For this exercise I calculated the formation energy, density, bulk modulus and volume per atom of 12 crystals that contain cadmium with SevenNet-l3i5+D3(BJ), running SevenNet, and collected the results in the table below.

| crystal | structure | formation energy (eV/atom) | density (g/cm³) | bulk modulus (GPa) | volume per atom (Å³) |
|---|---|---|---|---|---|
| Mg2CdO3 | P2_1/m | −2.20 | 5.42 | 150.57 | 10.67 |
| CdSnO3 | R32 | −1.47 | 6.99 | 145.10 | 13.27 |
| MgZn2CdO4 | Pm | −1.63 | 5.24 | 120.98 | 13.13 |
| Zn3CdHg2S6 | Cm | −0.60 | 5.55 | 64.29 | 22.48 |
| Mg3ZnCd2Se3S3 | P31m | −1.01 | 3.94 | 55.05 | 24.44 |
| ZnCdSe2 | P-4m2 | −0.60 | 5.45 | 54.95 | 25.59 |
| Cd3Hg4Se3S4 | R3m | −0.37 | 6.56 | 53.08 | 27.22 |
| MgCdSe2 | I-42d | −0.88 | 4.48 | 48.39 | 27.31 |
| Mg4ZnCdTe6 | Cm | −0.66 | 4.42 | 40.20 | 32.56 |
| MgCdTe2 | I-42d | −0.59 | 4.81 | 38.90 | 33.81 |
| Na3Li3CdBr8 | C2/m | −1.62 | 3.82 | 23.77 | 24.37 |
| Na4Li2CdBr8 | I4/mmm | −1.62 | 3.74 | 22.40 | 25.38 |

The highest bulk modulus in the table belongs to Mg2CdO3 (150.57 GPa), the lowest to Na4Li2CdBr8 (22.40 GPa). I see a tendency for volume per atom and bulk modulus to move in opposite directions, with some exceptions. Among the exceptions I count Cd3Hg4Se3S4 and Na3Li3CdBr8. Here the crystal with the larger volume per atom, Cd3Hg4Se3S4 (27.22 Å³ against 24.37 Å³), has the higher bulk modulus (53.08 GPa against 23.77 GPa). The same happens with MgCdSe2 and Na4Li2CdBr8. Although the volume per atom of MgCdSe2 is larger than that of Na4Li2CdBr8 (27.31 Å³ and 25.38 Å³), the bulk modulus of MgCdSe2 is higher: 48.39 GPa compared with 22.40 GPa. If I take only the 3 crystals that contain oxygen, the mean bulk modulus is 138.88 GPa. Without them it is 44.56 GPa.